# The volume per atom, density and formation energy of crystals of three elements

Here we compare 9 crystals of three elements by their volume per atom, density and formation energy. The values are not measured but calculated, with PBE in Quantum ESPRESSO.

```
crystal                   volume per atom (Å³)  density (g/cm³)  formation energy (eV/atom)
KSnI3 (cubic perovskite)                 49.24             3.63                      -0.964
In6As5P (Cm)                             29.05             5.21                      -0.240
In2AsP (P-4m2)                           27.97             4.98                      -0.233
HfSiO4 (Pmma)                            23.03             3.25                      -2.981
Sc5CoSb3 (P6_3/mcm)                      21.17             5.66                      -0.745
NaAgO (half-Heusler)                     15.48             5.25                      -0.503
Al2CuAg (P2/m)                           15.35             6.09                      -0.052
Zr3NbC4 (R-3m)                           12.55             6.86                      -0.859
Hf2CN (P2/m)                             12.17            13.07                      -1.429
```

There is a tendency for density and volume per atom to run in opposite directions: a higher density generally comes with a smaller volume per atom. Compare In6As5P with HfSiO4. The density of In6As5P is 5.21 g/cm³, that of HfSiO4 3.25 g/cm³, and yet the volume per atom of In6As5P (29.05 Å³) is larger than that of HfSiO4 (23.03 Å³). In6As5P outweighs HfSiO4 in density despite having more room per atom, because its mean atomic mass of 91.21 u exceeds that of HfSiO4, 45.10 u, and density is the ratio of mean atomic mass to volume per atom. The volume per atom ranges from 12.17 Å³ for Hf2CN to 49.24 Å³ for KSnI3.